Lattice parameter a, density and minimum direct gap of crystals of space group Fm-3m that contain oxygen

Calculated lattice parameter a, density and minimum direct gap of 13 crystals of space group Fm-3m that contain oxygen. Method r2SCAN, program VASP. Mean atomic mass comes from the formula alone.

```
crystal	mean atomic mass (u)	a (Å)	density (g/cm³)	minimum direct gap (eV)
Sr6GeO8	48.4	10.037	4.8	2.250
Ca2AlBiO6	41.2	7.838	5.7	1.267
ZrHfPb2O6	78.0	8.280	9.1	2.901
MgV2O6	24.7	7.348	3.7	0.216
Ba2LaNbO6	60.2	8.704	6.1	3.575
ScTaPb2O6	73.6	8.125	9.1	3.058
ScTaGe2O6	46.7	8.016	6.0	1.966
Rb2NbVO6	41.1	7.897	5.5	0.852
Sr2TaInO6	56.7	8.188	6.9	4.847
CaTa2O6	55.3	7.875	6.8	2.595
ScTaSn2O6	55.9	8.116	6.9	2.220
BaSrTi2O6	41.7	7.926	5.6	2.221
Ca2NbAlO6	29.6	7.669	4.4	3.475
```

Lattice parameter a and mean atomic mass tend to rise together in this table. Against the trend, Sr6GeO8 has a larger lattice parameter a than ScTaPb2O6, 10.037 Å against 8.125 Å, while its mean atomic mass of 48.4 u is lower than the 73.6 u of ScTaPb2O6.

Likewise, ScTaGe2O6 has a larger lattice parameter a than CaTa2O6 (8.016 Å against 7.875 Å) but a lower mean atomic mass (46.7 u against 55.3 u). ScTaGe2O6 8.016 Å, ScTaSn2O6 8.116 Å, ScTaPb2O6 8.125 Å: only one element changes, down a group, and lattice parameter a increases each time. The largest lattice parameter a belongs to Sr6GeO8 at 10.037 Å, the smallest lattice parameter a to MgV2O6 at 7.348 Å. 3 crystals contain strontium. Their mean lattice parameter a is 8.717 Å, that of the others 7.987 Å.